**Young's modulus and maximum zone-centre phonon frequency without LO shift of crystals of space group Amm2 that contain silicon**

Ran 11 crystals of space group Amm2 that contain silicon in UPET with PET-OMat-S. The table lists the resulting Young's modulus and maximum zone-centre phonon frequency without LO shift.

| crystal | Young's modulus (GPa) | max. phonon at Γ, no LO shift (cm⁻¹) |
|---|---|---|
| SrZrSi2 | 94.24 | 371.4 |
| Si7Ge | 142.27 | 496.2 |
| Hf3WSi8 | 175.70 | 428.1 |
| NbWSi4 | 189.21 | 373.6 |
| ZrHfTi2Si8 | 212.10 | 434.4 |
| HfTiSi4 | 215.69 | 433.3 |
| ZrMoSi3Ge | 226.47 | 300.1 |
| Zr2VRu3Si3 | 242.05 | 417.5 |
| Zr2VIr3Si3 | 244.17 | 409.1 |
| VWSi4 | 246.40 | 387.6 |
| W3MoSi7Ge | 367.20 | 425.1 |

Young's modulus and maximum zone-centre phonon frequency without LO shift do not follow each other here in any clear way. Maximum zone-centre phonon frequency without LO shift runs from 300.1 cm⁻¹ for ZrMoSi3Ge up to 496.2 cm⁻¹ for Si7Ge.